### Calculated minimum direct gaps of crystals that contain selenium

Here we look at 14 crystals that contain selenium. Their minimum direct gaps were calculated in FLEUR with PBE, and the table below shows the results. All calculations start from structures that were relaxed with LDA in a previous step. The mean atomic mass in the table is not a result of the calculations, since it follows directly from the chemical formula.

```
crystal         structure  mean atomic mass (u)  minimum direct gap (eV)
BeSe          zinc blende                    44                      4.6
Mg2SeS                R3m                    40                      2.9
K2Se         antifluorite                    52                      2.6
NaAlSeS               R3m                    40                      1.1
NaTaSeS             P-6m2                    79                      1.0
FeRuSe4              P2/m                    79                      0.9
NaNbSeS             P-6m2                    57                      0.9
Cd2SeS                R3m                    84                      0.8
ZnCdTeSe             Pmm2                    96                      0.7
CdSe             wurtzite                    96                      0.7
ZrHfSe4             P-4m2                    98                      0.3
Ge3TeSeS             P3m1                    76                      0.3
GeSe                  R3m                    76                      0.3
Cd3HgTe2Se2          Pmm2                   119                      0.2
```

As for the minimum direct gap, the two ends of the range are marked by BeSe with 4.6 eV and by Cd3HgTe2Se2 with 0.2 eV. There is a general tendency in the table for the mean atomic mass to decrease as the minimum direct gap increases. Not every pair follows the trend. Compare Cd2SeS and Ge3TeSeS: the minimum direct gap is 0.8 eV for Cd2SeS and 0.3 eV for Ge3TeSeS, while the mean atomic mass is 84 u and 76 u, so here the mean atomic mass is higher for the crystal whose minimum direct gap is larger.

Whether all of these crystals can be made is not something these calculations reveal, and some exist only on paper.